**The lattice parameter a, band gap and formation energy of crystals of space group F-43m**

The table lists the lattice parameter a, band gap and formation energy of 9 crystals of space group F-43m. All values were calculated with PW91 in GPAW 26.7.0.

| crystal | a (Å) | band gap (eV) | formation energy (eV/atom) |
|---|---|---|---|
| TaNbW2 | 6.47 | 0.0 | −0.07 |
| Li2AuSn | 6.55 | 0.0 | −0.55 |
| Li2AgSn | 6.59 | 0.0 | −0.39 |
| Li2HgSn | 6.85 | 0.0 | −0.34 |
| SiCO4 | 6.89 | 5.8 | −1.64 |
| TiSiO4 | 7.96 | 4.0 | −2.90 |
| SnSiO4 | 8.18 | 2.8 | −1.98 |
| HfSiO4 | 8.28 | 4.8 | −3.03 |
| ZrSiO4 | 8.28 | 4.9 | −3.05 |

No steady rise or fall in band gap is found down the group: TiSiO4 4.0 eV, ZrSiO4 4.9 eV, HfSiO4 4.8 eV. Only one element is changed. On the whole, the formation energy is lower in crystals whose band gap is larger. The trend is not without exceptions. Against this tendency, the formation energy of SiCO4 (−1.64 eV/atom) is higher than that of TiSiO4 (−2.90 eV/atom), although SiCO4 has a larger band gap (5.8 eV against 4.0 eV).